**Computed electron affinity, mean nearest-neighbour distance, surface energy and minimum direct gap across films with (100) faces that contain phosphorus**

Below are 9 films with (100) faces that contain phosphorus with their electron affinity, mean nearest-neighbour distance, surface energy and minimum direct gap. Each value was computed in Quantum ESPRESSO 7.5 at the PBEsol level.

```
crystal         crystal structure    film  electron affinity (eV)  mean nearest-neighbour distance (Å)  surface energy (J/m²)  minimum direct gap (eV)
LiZnPS4(100)                  I-4   8.6 Å                   3.635                                 2.12                   0.31                     2.73
In5Sb3P2(100)                Imm2   8.9 Å                   3.869                                 2.62                   0.48                     0.97
NaLaCd4P4(100)               P2/m  21.0 Å                   3.474                                 2.64                   0.54                     0.85
Ga2PN(100)                 Pmn2_1   7.0 Å                   3.725                                 1.99                   0.59                     1.91
Ba2Sr2P2O(100)             I4/mmm   9.6 Å                   1.529                                 2.75                   0.66                     0.75
GaIn4P5(100)                 Imm2   6.1 Å                   4.718                                 2.46                   0.76                     0.72
Ga3As2P(100)                 Imm2   5.9 Å                   4.928                                 2.38                   0.79                     0.74
Ga3AsP2(100)                I-4m2   7.8 Å                   4.179                                 2.35                   0.80                     1.48
Hf4P4C(100)                I4/mmm   4.5 Å                   3.749                                 2.35                   0.89                     0.64
```

The surface energy is highest for Hf4P4C(100) and lowest for LiZnPS4(100). The two values are 0.89 J/m² and 0.31 J/m². In most cases, where the minimum direct gap is larger, the surface energy is lower. The trend fails for Ga3AsP2(100) against Ba2Sr2P2O(100). Minimum direct gap: 1.48 eV and 0.75 eV. Surface energy: 0.80 J/m² and 0.66 J/m². The surface energy of Ga3AsP2(100) is higher despite the larger minimum direct gap. Ga2PN(100) and In5Sb3P2(100) are another exception. Ga2PN(100) has the larger minimum direct gap, 1.91 eV against 0.97 eV. Yet its surface energy is higher, 0.59 J/m² against 0.48 J/m².